**Calculated minimum direct gaps of crystals of space group Cm**

For 9 crystals of space group Cm, we calculated the minimum direct gaps with LDA, using GPAW. The results are collected in the table below. All structures were taken from an earlier relaxation with r2SCAN+D3(BJ). The mean atomic mass needs no calculation beyond the formula of each crystal.

| crystal | mean atomic mass (u) | minimum direct gap (eV) |
|---|---|---|
| WMoTe4 | 132 | 1.0 |
| W2MoSe2S4 | 83 | 1.3 |
| In6Se5S | 93 | 0.2 |
| Y2Bi2Te3Se3 | 122 | 0.9 |
| Mo2SeS3 | 61 | 1.4 |
| WMo3S8 | 61 | 1.5 |
| W2Mo2Se3S5 | 80 | 1.5 |
| W2SeS3 | 90 | 1.6 |
| WMoSe4 | 99 | 1.3 |

At the top end of the minimum direct gap values sits W2SeS3 with 1.6 eV. At the bottom end is In6Se5S with 0.2 eV. On the whole, the mean atomic mass falls as the minimum direct gap rises. The trend does not hold for W2SeS3 and Mo2SeS3. Although the minimum direct gap of W2SeS3 is larger (1.6 eV versus 1.4 eV), its mean atomic mass (90 u) is higher than that of Mo2SeS3 (61 u).